Band gap and electron affinity of films with (11-20) faces, calculated

This memo covers 10 films with (11-20) faces. For each, band gap and electron affinity were calculated with PBE0@PBE, using GPAW 26.7.0. The input structures had already been relaxed using PBEsol.

```
crystal           crystal structure   film  band gap (eV)  electron affinity (eV)
Al2O3(11-20)                    R-3  9.6 Å            6.2                     2.8
LiAgCl2(11-20)                 R-3m  5.6 Å            4.5                     2.4
Sr2SO(11-20)                   R-3m  7.8 Å            4.0                     1.4
ZnSe(11-20)                wurtzite  7.9 Å            3.9                     3.0
LiInO2(11-20)                  R-3m  6.4 Å            3.8                     3.4
YAlN2(11-20)                   P3m1  3.4 Å            3.3                     1.5
AlGa2AsP2(11-20)               P3m1  3.9 Å            3.3                     3.1
GaN(11-20)                 wurtzite  4.8 Å            3.3                     3.6
GaInS3(11-20)                   R3c  9.5 Å            2.6                     4.9
Al2AsP(11-20)                   R3m  5.9 Å            1.6                     4.6
```

The band gap of Al2O3(11-20) is the largest in the set (6.2 eV). The band gap of Al2AsP(11-20) is the smallest (1.6 eV). Sorting by electron affinity roughly reverses the order by band gap. A larger electron affinity mostly means a smaller band gap. The trend fails for ZnSe(11-20) and YAlN2(11-20). Of the two, ZnSe(11-20) has the larger electron affinity, at 3.0 eV against 1.5 eV. Yet its band gap of 3.9 eV is larger than the 3.3 eV of YAlN2(11-20). Mean band gap: 4.7 eV for the 3 crystals that contain oxygen, 3.2 eV for the rest.